### Calculated values of shear modulus, heat capacity at 300 K and volume per atom for crystals that contain zirconium

Here we gather the calculated shear modulus, heat capacity at 300 K and volume per atom of 10 crystals that contain zirconium. Every value was obtained with PBEsol using Quantum ESPRESSO 7.5.

\begin{tabular}{lrrrr}
\hline
crystal & structure & shear modulus (GPa) & isobaric heat capacity at 300 K (J/(K·mol of atoms)) & volume per atom (Å³) \\
\hline
ZrHg3 & Cu3Au type & 32.6 & 25.94 & 20.8 \\
ZrAl & P4/mmm & 59.1 & 23.72 & 18.7 \\
ZrPtSi & half-Heusler & 67.9 & 23.05 & 18.6 \\
ZrZn & CsCl type & 50.4 & 24.34 & 17.8 \\
ZrSiS & P4/nmm & 96.0 & 21.95 & 16.6 \\
ZrPtSi & Pnma & 111.0 & 22.80 & 16.0 \\
Zr3NbC4 & Pm-3m & 187.2 & 19.07 & 12.2 \\
YZrB4 & Pmmm & 200.8 & 17.10 & 10.9 \\
ZrSiO4 & I4\_1/a & 109.7 & 16.74 & 9.8 \\
Zr2AlB6 & R-3m & 193.0 & 16.31 & 9.6 \\
\hline
\end{tabular}

ZrHg3 stands out with a heat capacity at 300 K of 25.94 J/(K·mol of atoms), the highest in the table, while the heat capacity at 300 K of Zr2AlB6, at 16.31 J/(K·mol of atoms), is the lowest. On the whole, the volume per atom and the heat capacity at 300 K rise together: where the volume per atom is larger, the heat capacity at 300 K is mostly higher too, with some exceptions. Compare ZrAl with ZrZn: ZrAl has the larger volume per atom, 18.7 Å³ against 17.8 Å³, while its heat capacity at 300 K of 23.72 J/(K·mol of atoms) is lower than the 24.34 J/(K·mol of atoms) of ZrZn.